This table gives 8 crystals that contain lead with their elastic constant C33 and Poisson's ratio, calculated in the unnamed code with PBE.

| crystal | structure | C33 (GPa) | Poisson's ratio |
|---|---|---|---|
| NiRhPb4 | I422 | 115.1 | 0.33 |
| CdPb2Te2Se | P-3m1 | 62.8 | 0.33 |
| HfAl2PbO6 | P4/mmm | 311.9 | 0.25 |
| TiSnPb2O6 | P4mm | 64.0 | 0.32 |
| CdPbSe2 | R-3m | 78.5 | 0.32 |
| NbPb2 | P6_222 | 202.8 | 0.28 |
| HfPbO3 | P4/mbm | 321.7 | 0.27 |
| Y2InPb5 | I4/mmm | 59.6 | 0.37 |

Poisson's ratio spans from 0.25 for HfAl2PbO6 to 0.37 for Y2InPb5. Crystals with a higher Poisson's ratio mostly have a lower elastic constant C33, with some exceptions. Compare NiRhPb4 and TiSnPb2O6. NiRhPb4 has a higher Poisson's ratio (0.33 vs 0.32), but its elastic constant C33 is higher: 115.1 GPa vs 64.0 GPa. For the 3 crystals that contain oxygen, mean Poisson's ratio is 0.28. For all others it is 0.33.